A table of band gap and effective hole mass for crystals that contain zirconium

The band gap and effective hole mass given below for 7 crystals that contain zirconium come from calculations with r2SCAN+rVV10 in VASP. Each structure was first relaxed with PBE, and these calculations started from the result. The mean atomic mass is not a result of the calculations but follows directly from the formula.

| crystal | structure | band gap (eV) | hole mass (mₑ) | mean atomic mass (u) |
|---|---|---|---|---|
| ZrTi3S6O2 | Amm2 | 0.3 | 0.370 | 38.27 |
| ZrTiPb2O6 | P4mm | 2.2 | 0.578 | 64.95 |
| ZrTiPb2O6 | Amm2 | 2.7 | 0.611 | 64.95 |
| ZrHfSnO6 | P3m1 | 3.0 | 0.962 | 53.82 |
| ZrTi3S2O6 | C2/m | 0.4 | 0.473 | 32.91 |
| Ba3ZrSn2O9 | P4/mmm | 1.8 | 1.423 | 58.98 |
| Zr2TiSnS8 | C2/c | 0.3 | 0.354 | 50.46 |

The effective hole mass is largest for Ba3ZrSn2O9 (1.423 mₑ) and smallest for Zr2TiSnS8 (0.354 mₑ). On the whole, crystals with a larger effective hole mass also tend to have a larger band gap, although the trend is not without exceptions. A counterexample is Ba3ZrSn2O9, whose effective hole mass (1.423 mₑ) is larger than that of ZrTiPb2O6 (Amm2) (0.611 mₑ) but whose band gap (1.8 eV) is smaller than the value for ZrTiPb2O6 (Amm2) (2.7 eV). Averaged over the 3 crystals that contain sulfur, the effective hole mass is 0.399 mₑ, whereas the remaining crystals average 0.893 mₑ.